# Table of band gap on the k-point mesh and net spin moment per atom for crystals that contain oxygen

The table below contains 9 crystals that contain oxygen, together with their band gap on the k-point mesh and net spin moment per atom as calculated in VASP 6.6.1 with r2SCAN. The geometries used here come from a relaxation carried out beforehand with PBE+U. A gap below 0.1 eV counts as zero.

| crystal | structure | gap on the k-point mesh (eV) | net moment per atom (μB) |
|---|---|---|---|
| Sr3CoRuO7 | I4mm | 0.00 | 0.00 |
| MnFePtO4 | Imma | 0.00 | 0.14 |
| Li6Fe5SbO12 | C2 | 0.00 | 0.19 |
| Mn5NiO8 | P1 | 0.37 | 0.64 |
| VSe2O6 | P2_1/c | 0.43 | 0.11 |
| Sr2CoSbO6 | C2/m | 0.82 | 0.00 |
| BaNb4V2O16 | Amm2 | 0.84 | 0.00 |
| SrMnOF4 | Fdd2 | 1.70 | 0.43 |
| MnZnTe3O8 | C2 | 2.19 | 0.00 |

Among the crystals listed, 4 contain manganese. Their mean net spin moment per atom is 0.30 μB, compared with 0.06 μB for the rest. In this set of crystals, the band gap on the k-point mesh does not follow the net spin moment per atom in any recognizable way.

Calculations of this sort leave open whether all these crystals can be made. Some of them have so far existed only on paper.